We ran LDA calculations in VASP on 8 crystals of space group R-3m that contain fluorine, and the table shows the resulting elastic constant C44 and lattice parameter c.

```
crystal,C44 (GPa),c (Å)
AgBiF4,17.4,18.5671
NaBiF4,25.0,18.2081
NaSbF4,26.8,17.8880
NaInF4,37.3,17.6954
NaTlF4,30.9,17.6097
NaAsF4,35.2,17.3489
NaPF4,37.0,16.5778
LiBiF4,32.0,16.5702
```

As a rule of thumb for this table, a larger lattice parameter c goes along with a lower elastic constant C44, though not in every case. One exception to this is NaInF4, which has a larger lattice parameter c than LiBiF4 (17.6954 Å against 16.5702 Å), yet its elastic constant C44 of 37.3 GPa is higher than the 32.0 GPa of LiBiF4. The elastic constant C44 ranges from 17.4 GPa for AgBiF4 up to 37.3 GPa for NaInF4. Averaged over the 3 crystals that contain bismuth, the elastic constant C44 is 24.8 GPa, compared with 33.4 GPa for the rest. A clean trend appears in the series NaPF4 37.0 GPa, NaAsF4 35.2 GPa, NaSbF4 26.8 GPa, NaBiF4 25.0 GPa: as one element is exchanged for the next one down its group, the elastic constant C44 goes down at each step.